## Worked example: surface energy, band gap and ionisation energy of films with (100) faces that contain oxygen

All the values in the table below come from calculations, not measurements: PBE in VASP was used to work out the surface energy, band gap and ionisation energy of 12 films with (100) faces that contain oxygen.

| crystal | crystal structure | film | surface energy (J/m²) | band gap (eV) | ionisation energy (eV) |
|---|---|---|---|---|---|
| LaCuSO(100) | P4/nmm | 6.0 Å | 0.745 | 0.91 | 3.656 |
| LaAgSO(100) | P4/nmm | 16.4 Å | 0.778 | 1.12 | 4.008 |
| CuBiSeO(100) | P4/nmm | 7.9 Å | 0.353 | 0.49 | 4.261 |
| Mg2Zn3O5(100) | C2/m | 3.4 Å | 0.822 | 0.74 | 4.926 |
| Sr2NiMoO6(100) | I4/m | 11.1 Å | 0.905 | 0.17 | 4.965 |
| MgZnO2(100) | C2/m | 6.4 Å | 0.737 | 2.07 | 5.189 |
| TaNbO5(100) | Pmn2_1 | 5.8 Å | 0.614 | 2.31 | 6.183 |
| Mg2SnO4(100) | Pbam | 13.0 Å | 1.533 | 1.65 | 6.476 |
| ZrHfO4(100) | Cmmm | 6.9 Å | 0.721 | 3.92 | 7.313 |
| AlGaWO6(100) | P-42_1m | 6.9 Å | 0.983 | 1.99 | 7.705 |
| WO3(100) | P4/ncc | 10.7 Å | 0.767 | 1.44 | 8.613 |
| SiO2(100) | rutile | 8.5 Å | 0.981 | 4.56 | 8.640 |

The largest band gap in this table is that of SiO2(100), 4.56 eV, while the smallest is that of Sr2NiMoO6(100), 0.17 eV. In most cases, a crystal whose band gap is larger also has a higher ionisation energy. Not every pair follows this. The ionisation energy of TaNbO5(100) (6.183 eV) is lower than that of WO3(100) (8.613 eV), even though TaNbO5(100) has a larger band gap, 2.31 eV against 1.44 eV.